Computed ionisation energy and minimum direct gap for films that contain scandium

Listed below are the ionisation energy and minimum direct gap of 13 films that contain scandium. All values were calculated with LDA in VASP.

```
crystal,crystal structure,film,ionisation energy (eV),minimum direct gap (eV)
ScAlO3(11-20),R3c,7.5 Å,6.869,3.7
LaYSc2O6(010),Cm,3.4 Å,5.439,2.9
ScInO3(11-20),R3c,10.7 Å,6.837,2.4
ScAlCu2O4(11-20),P-3m1,6.0 Å,4.692,1.9
ScInCdO4(11-20),R3m,5.1 Å,5.670,1.5
YScAlN3(11-20),P3m1,6.3 Å,3.638,1.4
ScAl2GaN4(110),–,"8 Å, Ga at the surface",5.175,1.3
Sc3Ga2N5(100),C2/m,10.4 Å,4.971,0.9
Sc3AlInN5(110),I4mm,8.8 Å,4.103,0.9
CsSc3Au2Te6(110),C2/m,4.0 Å,5.153,0.8
ScIn3Te4(100),–,"8 Å, Te at the surface",5.252,0.7
ScInCu2O4(11-20),P-3m1,4.8 Å,4.624,0.6
YSc5N6(100),C2/m,9.6 Å,3.623,0.5
```

In the table, the highest ionisation energy belongs to ScAlO3(11-20) (6.869 eV) and the lowest ionisation energy to YSc5N6(100) (3.623 eV). Crystals with a larger minimum direct gap tend to have a higher ionisation energy. One exception is YScAlN3(11-20), whose minimum direct gap (1.4 eV) is larger than that of ScIn3Te4(100) (0.7 eV) while its ionisation energy (3.638 eV) is lower than that of ScIn3Te4(100) (5.252 eV).